## Calculated band gap, ionisation energy and electron affinity of sheets that contain zirconium

The table below gives the band gap, ionisation energy and electron affinity of 6 sheets that contain zirconium, which I calculated with LDA in PySCF. All structures used here had first been relaxed with PBE+D3(BJ).

<table>
<tr><th>crystal</th><th>form</th><th>band gap (eV)</th><th>ionisation energy (eV)</th><th>electron affinity (eV)</th></tr>
<tr><td>ZrBrN</td><td>parallel, Br over Zr</td><td>1.47</td><td>6.490</td><td>5.022</td></tr>
<tr><td>ZrNCl</td><td>2 layers</td><td>1.74</td><td>6.988</td><td>5.248</td></tr>
<tr><td>ZrS2</td><td>single layer</td><td>0.96</td><td>6.751</td><td>5.789</td></tr>
<tr><td>ZrSe2</td><td>2 layers</td><td>0.17</td><td>5.694</td><td>5.527</td></tr>
<tr><td>ZrHfSe4</td><td>2 layers</td><td>0.25</td><td>5.691</td><td>5.438</td></tr>
<tr><td>ZrSeS</td><td>turned 180°, S over Se</td><td>0.36</td><td>5.962</td><td>5.600</td></tr>
</table>

The band gap ranges from 0.17 eV for ZrSe2 to 1.74 eV for ZrNCl. Where the ionisation energy is higher, the band gap tends to be larger too. ZrS2 goes against this. Its ionisation energy is higher than that of ZrBrN (6.751 eV against 6.490 eV), yet its band gap is smaller (0.96 eV against 1.47 eV). The 3 crystals that contain selenium have a mean band gap of 0.26 eV, against 1.39 eV for the others.